**Table of mean nearest-neighbour distance and surface energy for films with (001) faces**

The table below gives the mean nearest-neighbour distance and surface energy of 12 films with (001) faces, calculated with PET-MAD-S 1.6 in UPET.

```
crystal,crystal structure,film,mean nearest-neighbour distance (Å),surface energy (J/m²)
PdSe2(001),Pa-3,9.4 Å,2.456,0.260
CdSe2O5(001),C2/c,10.4 Å,1.759,0.279
BaO2(001),I4/mmm,10.4 Å,1.876,0.347
LiAg(001),I4_1/amd,9.1 Å,2.751,0.721
GaAu(001),Pnma,9.4 Å,2.614,0.886
Zr(001),fcc,4.5 Å,2.993,1.332
SiGeO4(001),P2_1,21.1 Å,1.646,1.702
Pd(001),fcc,5.9 Å,2.741,1.759
Ta2VSi6(001),C222,13.0 Å,2.513,2.373
HfSi(001),Pnma,15.6 Å,2.541,2.405
HfPdSi(001),Pnma,7.5 Å,2.543,2.541
Fe(001),fcc,3.4 Å,2.247,3.421
```

Of the crystals listed, Fe(001) has the highest surface energy (3.421 J/m²) and PdSe2(001) the lowest surface energy (0.260 J/m²). No clear pattern links the surface energy to the mean nearest-neighbour distance in these data.